### Crystals that contain selenium: calculated density, mean nearest-neighbour distance and elastic constant C33

Using PET-MAD-S 1.6+D3(BJ) in UPET, we computed the density, mean nearest-neighbour distance and elastic constant C33 of 14 crystals that contain selenium. The table summarizes what came out.

| crystal | structure | density (g/cm³) | mean nearest-neighbour distance (Å) | C33 (GPa) |
|---|---|---|---|---|
| Al2TeSe | R3m | 3.875 | 2.546 | 28 |
| Ga2SeS | P-6m2 | 4.558 | 2.394 | 43 |
| Sn4SeS7 | P3m1 | 4.631 | 2.584 | 37 |
| CaIn2Se4 | I-4 | 4.858 | 2.637 | 17 |
| NaBiSe2 | P3m1 | 4.955 | 2.736 | 35 |
| SiSnSe3S | P3m1 | 5.057 | 2.550 | 33 |
| Cd2SeS | P-4m2 | 5.240 | 2.566 | 66 |
| In8Te2Se3S3 | P3m1 | 5.277 | 2.651 | 39 |
| Zn5Te3Se2 | R3m | 5.612 | 2.524 | 104 |
| In2TeSe | P3m1 | 5.627 | 2.741 | 37 |
| InSbTeSe2 | R3m | 6.280 | 2.812 | 45 |
| BiSbSe3 | R3m | 6.760 | 2.852 | 47 |
| Hg3SeS2 | P3m1 | 7.679 | 2.581 | 83 |
| Hg7Se3S4 | R3m | 7.712 | 2.587 | 81 |

The table shows a positive tendency between elastic constant C33 and density. A higher elastic constant C33 mostly comes with a higher density. Ga2SeS and SiSnSe3S go against this tendency. The elastic constant C33 of Ga2SeS (43 GPa) is higher than that of SiSnSe3S (33 GPa), yet its density (4.558 g/cm³) is lower than the density of SiSnSe3S (5.057 g/cm³).